### Calculated minimum direct gaps for crystals of space group R-3c

This table holds calculated minimum direct gaps for 7 crystals of space group R-3c. The calculations used HSE06+D3(BJ) and were run in VASP. The crystal structures used here had been relaxed beforehand with PBEsol. I did not calculate the mean atomic mass. It comes directly from the chemical formula.

| crystal | mean atomic mass (u) | minimum direct gap (eV) |
|---|---|---|
| KBe2BO3F2 | 17 | 8.05 |
| Al2O3 | 20 | 7.99 |
| Ga2O3 | 37 | 4.81 |
| LaAlO3 | 43 | 5.59 |
| CdGeO3 | 47 | 2.81 |
| In2O3 | 56 | 2.75 |
| In2S3 | 65 | 1.82 |

At the top of the minimum direct gap range is KBe2BO3F2 with 8.05 eV, and at the bottom is In2S3 with 1.82 eV. The mean atomic mass and the minimum direct gap tend to move in opposite directions in this set. LaAlO3 does not follow this: its mean atomic mass is higher than that of Ga2O3 (43 u against 37 u), yet its minimum direct gap is larger (5.59 eV against 4.81 eV). Along Al2O3 7.99 eV, Ga2O3 4.81 eV, In2O3 2.75 eV, where one element moves down its group, the minimum direct gap falls step by step.